For 9 films with (001) faces, the density of states near the Fermi level and maximum atomic spin moment were calculated with LDA using CP2K, and the results are given in the table. The geometries used here had been obtained beforehand by relaxation with PBE.

```
crystal        crystal structure                    film  DOS within 0.2 eV of the Fermi level (states/eV per atom)  max. spin moment of an atom (μB)
MnO(001)               rock salt                  11.1 Å                                                      0.308                             4.772
MnSi(001)                  P2_13                   6.8 Å                                                      0.651                             3.160
Fe(001)                      bcc                   7.1 Å                                                      0.974                             3.108
MnB(001)                    Pnma                   6.2 Å                                                      0.795                             2.896
MnP(001)                    Pnma                  11.7 Å                                                      0.602                             2.622
FeB(001)                    Pnma                   4.0 Å                                                      0.378                             2.514
VO2(001)                  rutile                   5.7 Å                                                      0.524                             1.251
Ti3Se2S(001)                   –   9 Å, S at the surface                                                      1.151                             0.692
Ti3Se2O4(001)                  –  9 Å, Se at the surface                                                      0.463                             0.558
```

The maximum atomic spin moment and the density of states near the Fermi level do not appear to be related in any systematic way here. When the table is divided into the 3 crystals that contain oxygen and the others, mean densities of states near the Fermi level of 0.432 states/eV per atom and 0.758 states/eV per atom are found, respectively.